**Crystals of space group I4/mmm: heat capacity at 300 K, density of states near the Fermi level and c-axis thermal expansion coefficient at 300 K**

I calculated the heat capacity at 300 K, density of states near the Fermi level and c-axis thermal expansion coefficient at 300 K of 11 crystals of space group I4/mmm with PBEsol, using VASP, and the table lists the results.

| crystal | isobaric heat capacity at 300 K (J/(K·mol of atoms)) | DOS within 0.2 eV of the Fermi level (states/eV per atom) | c-axis thermal expansion coefficient at 300 K (×10⁻⁶/K) |
|---|---|---|---|
| MoGe2 | 24 | 0.2 | 11 |
| YC2 | 19 | 0.3 | 4 |
| Au2Sn | 26 | 0.3 | 11 |
| LuAu2 | 25 | 0.3 | 12 |
| LaC2 | 20 | 0.3 | 2 |
| ScAu2 | 25 | 0.4 | 12 |
| TiGa3 | 24 | 0.4 | 12 |
| VSi2 | 22 | 0.4 | 9 |
| YAg2 | 25 | 0.4 | 12 |
| V2Sn | 24 | 0.7 | 10 |
| Ba2Hg | 26 | 1.0 | 14 |

I see a general tendency for the c-axis thermal expansion coefficient at 300 K to be larger in crystals whose heat capacity at 300 K is higher. The c-axis thermal expansion coefficient at 300 K of Au2Sn is smaller than that of TiGa3 (11 ×10⁻⁶/K against 12 ×10⁻⁶/K), even though Au2Sn has the higher heat capacity at 300 K (26 J/(K·mol of atoms) against 24 J/(K·mol of atoms)).